The table below lists mean nearest-neighbour distance, surface energy and density of states near the Fermi level for 10 films with (100) faces, calculated with r2SCAN in VASP.

| crystal | crystal structure | film | mean nearest-neighbour distance (Å) | surface energy (J/m²) | DOS within 0.2 eV of the Fermi level (states/eV per atom) |
|---|---|---|---|---|---|
| NiPdSi2(100) | P2_1 | 13.5 Å | 2.352 | 0.8 | 0.32 |
| VO2(100) | P4_2/mnm | 4.5 Å | 1.797 | 0.9 | 0.36 |
| TiPtSi2(100) | Pmn2_1 | 8.0 Å | 2.496 | 1.1 | 0.43 |
| HfNiGe2(100) | Pmn2_1 | 7.8 Å | 2.457 | 1.4 | 0.52 |
| NiPtGe2(100) | Pmn2_1 | 7.2 Å | 2.383 | 1.4 | 0.47 |
| NiGe(100) | Pnma | 10.6 Å | 2.339 | 2.0 | 0.42 |
| Sc3CoC4(100) | Immm | 6.8 Å | 1.821 | 2.3 | 0.69 |
| HfCoNiSi2(100) | P4/nmm | 7.4 Å | 2.310 | 2.6 | 0.70 |
| Nb2CN(100) | Imm2 | 8.9 Å | 2.144 | 2.8 | 0.56 |
| TiW3(100) | C2/m | 13.4 Å | 2.688 | 3.2 | 0.85 |

Values of density of states near the Fermi level range from 0.32 states/eV per atom for NiPdSi2(100) to 0.85 states/eV per atom for TiW3(100). The table shows a tendency for density of states near the Fermi level to be higher where surface energy is higher. An exception: NiGe(100) has a surface energy of 2.0 J/m² against 1.4 J/m² for HfNiGe2(100), so the higher value, but a density of states near the Fermi level of 0.42 states/eV per atom against 0.52 states/eV per atom, which is lower.